# Table of band gap, net spin moment per atom and mean nearest-neighbour distance for crystals that contain oxygen

For 9 crystals that contain oxygen, the table gives the band gap, net spin moment per atom and mean nearest-neighbour distance as calculated with PBEsol in GPAW. Unlike the other values, the mean atomic mass follows directly from the formula.

| crystal | structure | band gap (eV) | net moment per atom (μB) | mean nearest-neighbour distance (Å) | mean atomic mass (u) |
|---|---|---|---|---|---|
| CaRh2O6 | P-31m | 0.0 | 0.22 | 1.99 | 38 |
| Sr2MnTeO6 | C2/m | 0.0 | 0.50 | 2.07 | 45 |
| La2TiFeO6 | P4/mmm | 0.0 | 0.16 | 2.06 | 48 |
| Ba3Fe2SeO5 | P4/mmm | 0.0 | 0.73 | 2.29 | 62 |
| VAlSe2O2 | Cmmm | 0.0 | 0.22 | 2.05 | 45 |
| TiNbO4 | I-4m2 | 0.0 | 0.09 | 1.99 | 34 |
| RbTiSeO | Pmm2 | 0.0 | 0.25 | 2.27 | 57 |
| VCr2O4 | spinel | 0.0 | 1.25 | 1.97 | 31 |
| La3Al2FeO9 | Cmmm | 0.0 | 0.09 | 2.04 | 45 |

For mean nearest-neighbour distance, the values run between 1.97 Å for VCr2O4 and 2.29 Å for Ba3Fe2SeO5. The table shows a tendency for mean atomic mass and mean nearest-neighbour distance to rise together. Compare La2TiFeO6 with Sr2MnTeO6: La2TiFeO6 has the higher mean atomic mass, 48 u against 45 u, while its mean nearest-neighbour distance of 2.06 Å is smaller than the 2.07 Å of Sr2MnTeO6.